### Table of volume per atom and formation energy for crystals of space group P4/mmm that contain lead

The workflow computed volume per atom and formation energy for 12 crystals of space group P4/mmm that contain lead. It used PET-OMat-S as the method and UPET as the program. The results are collected in the following table.

```
crystal	volume per atom (Å³)	formation energy (eV/atom)
CsLiPb2Cl6	36.83	-1.47
Cs2GePbCl6	34.33	-1.59
Cs2CdPbCl6	33.87	-1.67
SnPb3Te2S2	31.10	-0.36
ThPb	30.34	-0.28
PtPb3TeSe3	27.82	-0.22
ZnCoPb2S4	25.59	-0.24
CaTi2PbS6	21.54	-1.06
Na2PbPN	19.97	0.28
Al7Pb	18.88	0.16
Cu2PbPN	16.42	0.48
Mn6GePb	13.18	0.18
```

For CsLiPb2Cl6, the volume per atom is 36.83 Å³. No other crystal in the table reaches this value. At the other end, Mn6GePb has the smallest volume per atom, 13.18 Å³. The formation energy and the volume per atom mostly move in opposite directions. Where the formation energy is higher, the volume per atom is usually smaller.

CsLiPb2Cl6 and Cs2CdPbCl6 are an example of an exception. Although the formation energy of CsLiPb2Cl6 is higher, at -1.47 eV/atom against -1.67 eV/atom, its volume per atom is larger, at 36.83 Å³ against 33.87 Å³. The comparison of ThPb with CaTi2PbS6 gives another exception. ThPb reaches the higher formation energy of the two, with -0.28 eV/atom for ThPb and -1.06 eV/atom for CaTi2PbS6. For volume per atom, the value of ThPb is larger, with 30.34 Å³ for ThPb and 21.54 Å³ for CaTi2PbS6. The 3 crystals that contain chlorine have a mean volume per atom of 35.01 Å³. The other crystals have a mean volume per atom of 22.76 Å³.